Calculations with PBEsol, run in VASP, supplied the change in volume per atom, maximum gap near the Fermi level and maximum atomic spin moment of the 12 point defects in crystals that contain oxygen collected in the table below.

| crystal | crystal structure | defect | change in volume (%) | max. gap near the Fermi level (eV) | max. spin moment of an atom (μB) |
|---|---|---|---|---|---|
| Ba6Ni5O15 | R32 | Co-doped, cell of 26 atoms | −0.1 | 0.28 | 1.6 |
| MgTiO3 | R-3 | 12.5% Nb | 1.1 | 3.58 | 0.1 |
| MgZnO2 | Pm | Cu-doped, cell of 24 atoms | −0.3 | 0.86 | 0.6 |
| Li3CrO4 | Pmn2_1 | 12.5% F | 0.8 | 2.37 | 1.7 |
| CO2 | Ima2 | 4.17% P | 4.2 | 3.02 | 0.4 |
| AlGaO3 | R3c | Zn-doped, cell of 40 atoms | 0.4 | 3.68 | 0.1 |
| CsCuO2 | Cmcm | 25% Zn | 1.3 | 0.99 | 0.2 |
| Mg2P2O7 | C2/m | 16.7% Ge | 2.7 | 4.99 | 0.2 |
| ZrO2 | P4_2/nmc | Na-doped, cell of 24 atoms | 2.2 | 3.67 | 0.2 |
| LaTaO4 | Cmc2_1 | 6.25% P | 3.1 | 1.58 | 0.3 |
| Li2BeSiO4 | C222_1 | 12.5% F | 5.6 | 2.72 | 0.3 |
| ZnCoO3 | R-3 | Ga-doped, cell of 40 atoms | −0.4 | 0.47 | 0.7 |

The maximum gap near the Fermi level spans a range from 0.28 eV for Co-doped Ba6Ni5O15 up to 4.99 eV for Mg2P2O7 with 16.7% Ge. There is a general trend linking the two properties. Crystals whose maximum atomic spin moment is larger mostly have a maximum gap near the Fermi level that is smaller. CO2 with 4.17% P and CsCuO2 with 25% Zn go against the tendency: CO2 with 4.17% P has the larger maximum atomic spin moment of the two (0.4 μB against 0.2 μB), while its maximum gap near the Fermi level is larger (3.02 eV against 0.99 eV).